The exciton binding energy and refractive index at 589 nm with excitons of crystals of space group I4_1/a that contain oxygen

Calculations with G0W0+BSE in VASP give the exciton binding energy and refractive index at 589 nm with excitons of the 7 crystals of space group I4_1/a that contain oxygen listed below. All calculations start from structures that had been relaxed with r2SCAN. No calculation enters the mean atomic mass, which is fixed by the formula of each crystal.

| crystal | mean atomic mass (u) | binding energy of the lowest direct exciton (eV) | refractive index at 589 nm, with excitons |
|---|---|---|---|
| ZnMoO4 | 38 | 0.6 | 2.3 |
| MgMoO4 | 31 | 1.0 | 2.1 |
| CaWO4 | 48 | 1.4 | 2.0 |
| CaMoO4 | 33 | 1.6 | 2.0 |
| SrWO4 | 56 | 1.8 | 1.9 |
| BaWO4 | 64 | 2.3 | 1.8 |
| RbReO4 | 56 | 3.2 | 1.7 |

Of all entries, RbReO4 shows the largest exciton binding energy and ZnMoO4 the smallest exciton binding energy. There is a tendency for the refractive index at 589 nm with excitons to be lower in crystals whose exciton binding energy is larger. Among the 3 crystals that contain molybdenum, the mean exciton binding energy is 1.1 eV. The other crystals give a mean of 2.2 eV.